**Table of Young's modulus and volume per atom for crystals of space group C2/m that contain sulfur**

The following table contains the Young's modulus and volume per atom of 18 crystals of space group C2/m that contain sulfur. None of the values are measured. They were obtained from calculations with PET-MAD-S 1.6+D3(BJ) in UPET.

| crystal | Young's modulus (GPa) | volume per atom (Å³) |
|---|---|---|
| Li2ScBiS4 | 82.2 | 19.222 |
| Zn2Cd2SiGeS8 | 72.0 | 19.487 |
| Li2InBiS4 | 79.8 | 19.613 |
| NaIn2AgS4 | 57.7 | 20.283 |
| HfPtS4 | 62.1 | 20.615 |
| GeSeS | 52.5 | 21.226 |
| Nb2Sn3S10 | 58.9 | 22.122 |
| TiSn4S10 | 56.2 | 22.290 |
| Zr4Hf3SnS16 | 57.7 | 22.694 |
| PtSnSe2S2 | 62.2 | 22.936 |
| Zr4HfSn3S16 | 53.1 | 22.944 |
| GeSnSe2S2 | 51.7 | 23.228 |
| ZrSn3Se2S6 | 48.9 | 23.746 |
| Sn3Se2S4 | 51.0 | 24.049 |
| Sn2Se3S | 50.1 | 25.384 |
| Sb4Se3S3 | 50.6 | 25.693 |
| Bi6Te3Se4S2 | 45.8 | 30.111 |
| Bi4Te2Se3S | 48.7 | 30.179 |

As a rule, though not without exceptions, the crystals whose Young's modulus is higher are those whose volume per atom is smaller. The comparison of PtSnSe2S2 with GeSeS runs against this pattern. Although PtSnSe2S2 has a higher Young's modulus (62.2 GPa versus 52.5 GPa), its volume per atom of 22.936 Å³ is larger than that of GeSeS (21.226 Å³). If the table is divided into the 9 crystals that contain selenium and the others, the mean volume per atom of the two groups is 25.172 Å³ and 21.030 Å³ respectively. The crystals ZrSn3Se2S6 and Bi4Te2Se3S have nearly the same Young's modulus (48.9 GPa and 48.7 GPa), but clearly different values of volume per atom (23.746 Å³ and 30.179 Å³). The values of volume per atom span the interval between Li2ScBiS4, at 19.222 Å³, and Bi4Te2Se3S, at 30.179 Å³.